### Crystals that contain molybdenum, calculated mean nearest-neighbour distance, Fermi velocity and density of states near the Fermi level

Set: 12 crystals that contain molybdenum. Quantities: mean nearest-neighbour distance, Fermi velocity and density of states near the Fermi level. Source: PBE calculations in VASP. Mean atomic mass comes from the formula, not from the calculations.

```
crystal           mean atomic mass (u)  mean nearest-neighbour distance (Å)  mean Fermi velocity (×10⁵ m/s)  DOS within 0.2 eV of the Fermi level (states/eV per atom)
VMoP2 (Imm2)                     52.21                                 2.42                             3.6                                                        0.5
MoB (Cmcm)                       53.38                                 2.09                             5.7                                                        0.5
NbMoN (P3m1)                     67.62                                 2.13                             5.3                                                        0.6
CoNiCuMo (I-4m2)                 69.28                                 2.54                             2.7                                                        0.8
HfMoC2 (R3m)                     74.62                                 2.03                             2.7                                                        0.5
TaMoSi2 (R-3m)                   83.27                                 2.52                             3.7                                                        0.9
CoMo2 (fluorite)                 83.61                                 2.48                             3.2                                                        1.4
HfMoP2 (P-3m1)                   84.10                                 2.52                             3.9                                                        0.4
TaMoN (R3m)                      96.97                                 2.16                             3.9                                                        0.6
TaMo (R-3m)                     138.45                                 2.76                             5.6                                                        1.0
ReMo (P3m1)                     141.08                                 2.74                             3.7                                                        1.1
PtMo (CsCl type)                145.52                                 2.75                             3.9                                                        1.7
```

A higher mean atomic mass usually goes with a larger mean nearest-neighbour distance in this table. The trend fails for TaMoN against CoNiCuMo. Mean atomic mass: 96.97 u and 69.28 u. Mean nearest-neighbour distance: 2.16 Å and 2.54 Å. The mean nearest-neighbour distance of TaMoN is smaller despite the higher mean atomic mass.

HfMoC2 and VMoP2 are another exception. HfMoC2 has the higher mean atomic mass, 74.62 u against 52.21 u. Yet its mean nearest-neighbour distance is smaller, 2.03 Å against 2.42 Å. The mean nearest-neighbour distance is largest for TaMo and smallest for HfMoC2. The two values are 2.76 Å and 2.03 Å.